# Point defects in crystals that contain bismuth: maximum shift of a host atom, outward shift of the neighbours and defect formation energy

We calculate the maximum shift of a host atom, outward shift of the neighbours and defect formation energy of 9 point defects in crystals that contain bismuth with MACE-MPA-0, using MACE, and collect the values in the table below.

| crystal | crystal structure | defect | max. shift of a host atom (Å) | mean outward shift of neighbours (Å) | defect formation energy (eV) |
|---|---|---|---|---|---|
| AgBiTeSe | R3m | Bi-on-Ag antisite, cell of 28 atoms | 0.1 | 0.063 | 0.223 |
| LiMgBi | half-Heusler | Bi vacancy, cell of 23 atoms | 0.4 | -0.134 | 2.479 |
| Li4CuAgBi2 | R3m | Li-on-Ag antisite, cell of 32 atoms | 0.1 | 0.011 | -0.652 |
| InNi3Bi | P-6m2 | Ni-on-In antisite, cell of 30 atoms | 0.1 | -0.112 | 1.886 |
| CuBi | NiAs type | Bi vacancy, cell of 31 atoms | 0.1 | 0.051 | 1.158 |
| BiSbTe3 | – | Te-on-Bi antisite, sheet, cell of 20 atoms | 0.1 | -0.086 | 1.105 |
| Bi2S2O | – | O vacancy, sheet, cell of 19 atoms | 0.2 | 0.150 | 3.299 |
| ScBiSO2 | P-6m2 | O vacancy (4-fold site), cell of 29 atoms | 0.1 | -0.058 | 3.727 |
| Ti4GaBiC2 | P-6m2 | Ga vacancy, cell of 31 atoms | 0.1 | 0.007 | 2.208 |

Comparing the defect formation energy with the outward shift of the neighbours, we see no consistent pattern in this table. The outward shift of the neighbours is largest for the O vacancy in Bi2S2O, at 0.150 Å, and smallest for the Bi vacancy in LiMgBi, at -0.134 Å. The energies given are for neutral defects whose atoms are exchanged with the pure elements.